Below are 8 crystals that contain oxygen. The maximum atomic spin moment and band gap in the table come from PBE0 calculations run in VASP. These runs start from structures that had already been relaxed with r2SCAN. The mean atomic mass column needs no calculation, since it is fixed by the formula.

```
crystal	structure	mean atomic mass (u)	max. spin moment of an atom (μB)	band gap (eV)
MgVO3	Cmcm	24.65	1.02	4.783
Ti2TaVO8	Cm	37.97	1.82	2.994
VCdO3	Cmcm	42.27	1.02	3.817
Sr2NiWO6	Fm-3m	51.38	1.74	4.730
ZrHf2MoO8	P-42m	56.01	1.74	3.920
Ta2FeO6	P4_2/mnm	57.08	3.70	3.185
ScFeAu2O4	C2/m	69.84	4.21	2.072
NiWPb2O6	Fm-3m	75.29	1.75	4.520
```

The maximum atomic spin moment and the band gap tend to move in opposite directions in this table. An exception to this is Sr2NiWO6 compared with VCdO3. Its maximum atomic spin moment is larger (1.74 μB against 1.02 μB), and still its band gap (4.730 eV) is larger than that of VCdO3 (3.817 eV).